## A table of effective electron mass, formation energy and volume per atom for crystals of four elements

The table we put together listed the effective electron mass, formation energy and volume per atom of 10 crystals of four elements, all calculated with PBEsol in VASP 6.6.1.

| crystal | electron mass (mₑ) | formation energy (eV/atom) | volume per atom (Å³) |
|---|---|---|---|
| Cu2WSnO6 (R-3) | 0.9 | −1.42 | 10.9 |
| ScAl3Ga4N8 (Pm) | 0.2 | −1.06 | 11.4 |
| Mg3CdH2F6 (C2/m) | 1.5 | −2.44 | 12.1 |
| CaPbC2O6 (R-3) | 1.2 | −1.90 | 13.3 |
| Nb2Co2SiGe (P-4m2) | 0.2 | −0.64 | 14.7 |
| NaSbSeO (R3m) | 0.3 | −0.91 | 19.1 |
| Zn3SiGe2P6 (C2) | 0.2 | −0.21 | 19.3 |
| Al3InAs2P2 (P-4m2) | 0.4 | −0.42 | 22.8 |
| Al4SbAs2P (Pmm2) | 0.3 | −0.35 | 23.7 |
| KGeAsO (R3m) | 0.4 | −0.34 | 32.2 |

Zn3SiGe2P6 stood out with the highest formation energy of the set, −0.21 eV/atom, and Mg3CdH2F6 with the lowest formation energy, −2.44 eV/atom. As a tendency rather than a strict rule, the crystals with the higher formation energies also had the larger volumes per atom. Take Cu2WSnO6 and Mg3CdH2F6. Cu2WSnO6 had a higher formation energy (−1.42 eV/atom vs. −2.44 eV/atom) but a smaller volume per atom (10.9 Å³ vs. 12.1 Å³), which went against the trend. We grouped together the 3 crystals that contain phosphorus. Their formation energy averaged −0.33 eV/atom, while the other crystals averaged −1.24 eV/atom.